### Crystals of space group Cmmm: degree of spin polarisation near the Fermi level, density of states near the Fermi level and maximum atomic spin moment

For 9 crystals of space group Cmmm, the degree of spin polarisation near the Fermi level, density of states near the Fermi level and maximum atomic spin moment were calculated with AM05 using SIESTA and are given below. Relaxation of the crystal structures had been carried out with PBEsol before these calculations.

| crystal | degree of spin polarisation (%) | DOS within 0.2 eV of the Fermi level (states/eV per atom) | max. spin moment of an atom (μB) |
|---|---|---|---|
| Fe3Ni2Pt | 40.81 | 0.6 | 2.682 |
| BaCo3O4 | 79.88 | 1.0 | 1.490 |
| TiVO4 | 96.41 | 0.5 | 0.901 |
| HfVO4 | 100.00 | 0.6 | 0.992 |
| ZrMnGa2 | 1.79 | 0.6 | 2.671 |
| HfMnGa2 | 3.07 | 0.6 | 2.544 |
| Fe5Ni | 13.58 | 1.0 | 2.342 |
| TiMnGa2 | 4.41 | 0.7 | 2.405 |
| TaMnGa2 | 8.10 | 0.6 | 2.601 |

- Among the crystals listed, Fe3Ni2Pt has the largest maximum atomic spin moment, at 2.682 μB, and TiVO4 the smallest, at 0.901 μB.
- A larger maximum atomic spin moment is in general accompanied by a lower degree of spin polarisation near the Fermi level.
- An exception is formed by Fe3Ni2Pt and HfMnGa2: Fe3Ni2Pt has the larger maximum atomic spin moment (2.682 μB against 2.544 μB), yet its degree of spin polarisation near the Fermi level is higher (40.81 % against 3.07 %).
- No steady trend in the maximum atomic spin moment is seen along the series TiMnGa2 2.405 μB, ZrMnGa2 2.671 μB, HfMnGa2 2.544 μB, in which a single element moves down its group.